Results for crystals that contain tin: volume per atom and density

Below are calculated values for 12 crystals that contain tin. The table gives the volume per atom and density, computed with MACE-MPA-0 in MACE. The formula alone gives the mean atomic mass. No calculation was needed for it.

| crystal | structure | mean atomic mass (u) | volume per atom (Å³) | density (g/cm³) |
|---|---|---|---|---|
| Si7Sn | Amm2 | 39.4 | 22.2 | 2.95 |
| Si4GeSn | P-1 | 50.6 | 23.1 | 3.65 |
| Si3Ge4Sn | Pm | 61.7 | 23.4 | 4.37 |
| CdSn3S4 | Pm-3m | 74.6 | 24.1 | 5.14 |
| V2MoSnO8 | Immm | 37.0 | 11.4 | 5.40 |
| Sc2SnPbO6 | R32 | 51.2 | 13.5 | 6.27 |
| Sn3C | R3m | 92.0 | 23.9 | 6.41 |
| La2NiSnO6 | P4/mmm | 55.1 | 13.0 | 7.05 |
| LaNiSnH2 | P6_3/mmc | 63.7 | 14.9 | 7.09 |
| VFe5Ge2Sn2 | Cm | 71.3 | 15.0 | 7.87 |
| Nb6ZnSn | Pm-3 | 92.7 | 18.2 | 8.45 |
| Ag2Au3Pd4Sn3 | P-3m1 | 132.4 | 18.2 | 12.10 |

Crystals with a higher density mostly have a higher mean atomic mass as well. La2NiSnO6 and CdSn3S4 go against this. La2NiSnO6 has a higher density (7.05 g/cm³ against 5.14 g/cm³), yet its mean atomic mass is lower (55.1 u against 74.6 u).

CdSn3S4 is less dense than La2NiSnO6, although its atoms are heavier. They take up more room. The volume per atom is 24.1 Å³ for CdSn3S4 and 13.0 Å³ for La2NiSnO6. Likewise, V2MoSnO8 and Si4GeSn run against the tendency. For V2MoSnO8, the density is 5.40 g/cm³ and the mean atomic mass is 37.0 u. For Si4GeSn, the values are 3.65 g/cm³ and 50.6 u. So V2MoSnO8 has the higher density but the lower mean atomic mass. Why is Si4GeSn less dense than V2MoSnO8? Its atoms are heavier, but they need more space. The volume per atom is 23.1 Å³ for Si4GeSn and 11.4 Å³ for V2MoSnO8. This explains the result. The 3 crystals that contain silicon have a mean density of 3.66 g/cm³. The others have a mean of 7.31 g/cm³. The density is highest for Ag2Au3Pd4Sn3 (12.10 g/cm³) and lowest for Si7Sn (2.95 g/cm³).